Each of the 14 crystals that contain arsenic in this table has its shear modulus, volume per atom and bulk modulus from a PET-MAD-S 1.6+D3(BJ) calculation run in UPET.

```
crystal         structure  shear modulus (GPa)  volume per atom (Å³)  bulk modulus (GPa)
SbAsSeSI2            P2_1                  9.2                  30.1                16.0
BiAsTe2Se             R3m                 19.0                  29.6                33.1
As2Te3               R-3m                 20.4                  28.3                36.0
In5As3P2              R3m                 25.9                  26.9                61.4
AsPTe3               C2/m                 19.4                  26.9                36.4
AlAsSe2S2             P-4                  7.3                  26.8                18.7
Al2SbAs             P-4m2                 33.4                  25.7                59.8
AlGa4Sb3AsP            P1                 35.9                  25.3                59.9
Al3Ga2In5As10          Pm                 31.8                  25.2                63.0
GaInAs2              Amm2                 32.6                  25.1                60.1
Al4SbAs3            P-43m                 36.9                  24.1                63.5
Al4AsP3        I2_12_12_1                 45.8                  20.8                78.6
Ga4AsP3                Pm                 48.0                  20.5                77.9
Nb4As3P                C2                 95.0                  16.9               164.5
```

At the top stands SbAsSeSI2, whose volume per atom of 30.1 Å³ is the largest in the table. At the other end lies Nb4As3P, at 16.9 Å³. Crystals with a higher bulk modulus tend to have a smaller volume per atom. The rule does not hold for every pair. In5As3P2 has a higher bulk modulus than Al2SbAs (61.4 GPa against 59.8 GPa), yet a larger volume per atom (26.9 Å³ against 25.7 Å³). As2Te3 and AlAsSe2S2 also go against the trend: As2Te3 has the higher bulk modulus, 36.0 GPa against 18.7 GPa, yet its volume per atom is larger than that of AlAsSe2S2, 28.3 Å³ against 26.8 Å³. Splitting the table helps: the 3 entries that contain selenium average 28.8 Å³ in volume per atom, the remaining ones 24.2 Å³.